## Calculated minimum direct gap and mean nearest-neighbour distance of films with (001) faces

Below are the minimum direct gap and mean nearest-neighbour distance of 13 films with (001) faces. All values come from PBEsol calculations run in SIESTA.

\begin{tabular}{lrrrr}
\hline
crystal & crystal structure & film & minimum direct gap (eV) & mean nearest-neighbour distance (Å) \\
\hline
CdSb(001) & Pbca & 8.7 Å & 0.84 & 2.80 \\
NaCl(001) & rock salt & 11.2 Å & 5.24 & 2.79 \\
AgCl(001) & rock salt & 16.3 Å & 2.24 & 2.70 \\
PbF2(001) & P4\_12\_12 & 6.0 Å & 4.21 & 2.35 \\
NaF(001) & rock salt & 11.6 Å & 6.07 & 2.32 \\
Ba2TiO4(001) & I4/mmm & 13.5 Å & 1.92 & 2.19 \\
ZnO(001) & rock salt & 4.3 Å & 2.55 & 2.11 \\
SnO2(001) & rutile & 6.4 Å & 0.55 & 2.02 \\
LaNbO4(001) & I4\_1/a & 5.9 Å & 4.01 & 1.95 \\
NaIO4(001) & I4\_1/a & 5.9 Å & 1.86 & 1.93 \\
ScTaO4(001) & P2/c & 7.6 Å & 2.97 & 1.92 \\
Ta2O5(001) & C2/m & 6.9 Å & 2.46 & 1.91 \\
CsClO4(001) & F-43m & 8.1 Å & 5.62 & 1.77 \\
\hline
\end{tabular}

At 6.07 eV, the minimum direct gap of NaF(001) is the largest in the set, while SnO2(001) comes lowest with 0.55 eV. No clear connection between mean nearest-neighbour distance and minimum direct gap appears in these results. The 3 crystals that contain sodium have a mean minimum direct gap of 4.39 eV, and the others one of 2.74 eV.